Here we have 9 point defects in crystals that contain copper. For each one the table gives the defect formation energy and maximum shift of a host atom. These are calculated values, from PET-OMAD-S runs in UPET.

| crystal | crystal structure | defect | defect formation energy (eV) | max. shift of a host atom (Å) |
|---|---|---|---|---|
| Al4CuRu | P4/mmm | Ru vacancy, cell of 23 atoms | 2.35 | 0.050 |
| Ga4InCu3O8 | Pmm2 | Cu vacancy (site 1 of 3), cell of 31 atoms | 0.94 | 0.072 |
| Al2CuRu | Amm2 | Ru vacancy (next to 8 Al, 3 Cu and 3 Ru), cell of 23 atoms | 1.81 | 0.092 |
| ZnCuS2 | P-4m2 | Zn vacancy, cell of 31 atoms | 3.27 | 0.115 |
| ScAlCu2O4 | C2/m | Sc-on-Al antisite, cell of 32 atoms | −1.39 | 0.163 |
| Mg6CuSb | Amm2 | Cu-on-Sb antisite, cell of 32 atoms | 0.91 | 0.336 |
| GaCuSe2 | I-42d | Ga interstitial, cell of 33 atoms | 2.23 | 1.788 |
| ZrCuSi2 | P4/nmm | Zr interstitial, cell of 33 atoms | 2.46 | 2.089 |
| CuI | wurtzite | I interstitial, cell of 37 atoms | 1.85 | 2.624 |

Now compare defect formation energy and maximum shift of a host atom. In this table there is no clear relation between them. In this set, the Zn vacancy in ZnCuS2 has the highest defect formation energy: 3.27 eV. The Sc-on-Al antisite in ScAlCu2O4 lies at the other end, with −1.39 eV. The defect energies refer to exchange of atoms with the pure elements. The defects themselves are neutral.